Change in volume per atom and distance to the site's neighbours across point defects in crystals that contain antimony

For 8 point defects in crystals that contain antimony, we calculated the change in volume per atom and distance to the site's neighbours with PBEsol, using VASP, and collect the results here.

```json
[
  {"crystal": "GaSb", "crystal structure": "zinc blende", "defect": "12.5% Cd", "change in volume (%)": 1.711, "mean distance to neighbours (Å)": 2.717},
  {"crystal": "AlGaSbAs", "crystal structure": "P3m1", "defect": "Sn-doped, cell of 36 atoms", "change in volume (%)": 1.369, "mean distance to neighbours (Å)": 2.731},
  {"crystal": "Ga3SbAsP", "crystal structure": "Imm2", "defect": "Mg-doped, cell of 30 atoms", "change in volume (%)": 0.844, "mean distance to neighbours (Å)": 2.620},
  {"crystal": "AlGa2Sb3", "crystal structure": "I-4m2", "defect": "Si-doped, −1% biaxial strain in the (001) plane, cell of 30 atoms", "change in volume (%)": 0.661, "mean distance to neighbours (Å)": 2.621},
  {"crystal": "AlGa2In2Sb5", "crystal structure": "Imm2", "defect": "Si-doped, cell of 30 atoms", "change in volume (%)": 0.357, "mean distance to neighbours (Å)": 2.650},
  {"crystal": "AlGaSbP", "crystal structure": "R3m", "defect": "Te-doped, cell of 32 atoms", "change in volume (%)": 0.018, "mean distance to neighbours (Å)": 2.696},
  {"crystal": "Sb", "crystal structure": "R-3m", "defect": "Sn-doped, cell of 32 atoms", "change in volume (%)": -0.658, "mean distance to neighbours (Å)": 3.087},
  {"crystal": "InSb", "crystal structure": "zinc blende", "defect": "N-doped, cell of 32 atoms", "change in volume (%)": -4.881, "mean distance to neighbours (Å)": 2.238}
]
```

Comparing change in volume per atom with distance to the site's neighbours across the table reveals no clear pattern. The largest change in volume per atom in the table belongs to GaSb with 12.5% Cd (1.711 %), the smallest to N-doped InSb (-4.881 %).